## Properties of crystals of three elements: density, formation energy and volume per atom

Calculations with PBEsol in Quantum ESPRESSO supplied the density, formation energy and volume per atom shown below for 9 crystals of three elements. Mean atomic masses are derived from the formulae, not from the calculations.

```
crystal	density (g/cm³)	formation energy (eV/atom)	volume per atom (Å³)	mean atomic mass (u)
Ru4GeSn3 (R3)	10.67	-0.10	16.2	104.13
Zr2Ti3N5 (C2/m)	6.34	-1.90	10.4	39.61
Al2CoCu (Pmn2_1)	6.02	-0.32	12.2	44.11
LaAsO4 (I4_1/a)	5.87	-2.43	13.1	46.30
K2HgAs (P6_3/mmc)	4.77	-0.24	30.8	88.43
Zr2SiN4 (Pm)	4.37	-1.24	14.5	38.08
Ti3NbO8 (P6_3mc)	4.35	-2.95	11.6	30.37
Li7TaO6 (R3)	4.24	-2.25	9.1	23.25
MnCN2 (P-6m2)	3.60	-0.02	11.0	23.74
```

A larger volume per atom generally goes with a higher mean atomic mass in this table, with some exceptions. Compared with Al2CoCu, Zr2SiN4 has the larger volume per atom (14.5 Å³ against 12.2 Å³) and yet the lower mean atomic mass (38.08 u against 44.11 u). At one end of the range stands K2HgAs, with a volume per atom of 30.8 Å³. At the other stands Li7TaO6, with 9.1 Å³.